Below are the change in volume per atom and distance to the site's neighbours of 8 point defects in crystals that contain platinum, as calculated using EAM in LAMMPS.

```
crystal,crystal structure,defect,change in volume (%),mean distance to neighbours (Å)
PtMo3,Pm-3n,"Ag-doped, cell of 32 atoms",0.347,2.8347
Cu4Ag3Pt,Pmm2,25% Pd,2.023,2.7253
Co3Ni2Pt2,I4/mmm,25% Ag,1.702,2.6433
Co3Ni4Pt,P4/mmm,25% Cu,0.648,2.5749
AlPt,P2_13,"Ag-doped, cell of 32 atoms",0.536,2.6888
CoNi3PdPt3,P-4m2,16.7% Cu,-2.075,2.6508
Fe3Ni4Pd4Pt,Pm,12.5% Ag,0.787,2.6890
TiPt8,I4/mmm,6.25% Ni,-1.731,2.7286
```

- At the top of the range for distance to the site's neighbours is Ag-doped PtMo3, with 2.8347 Å. At the bottom is Co3Ni4Pt with 25% Cu, with 2.5749 Å.
- The distance to the site's neighbours and the change in volume per atom do not appear to be related in any consistent way here.
- Co3Ni2Pt2 with 25% Ag and CoNi3PdPt3 with 16.7% Cu have nearly the same distance to the site's neighbours (2.6433 Å and 2.6508 Å) but clearly different changes in volume per atom (1.702 % and -2.075 %).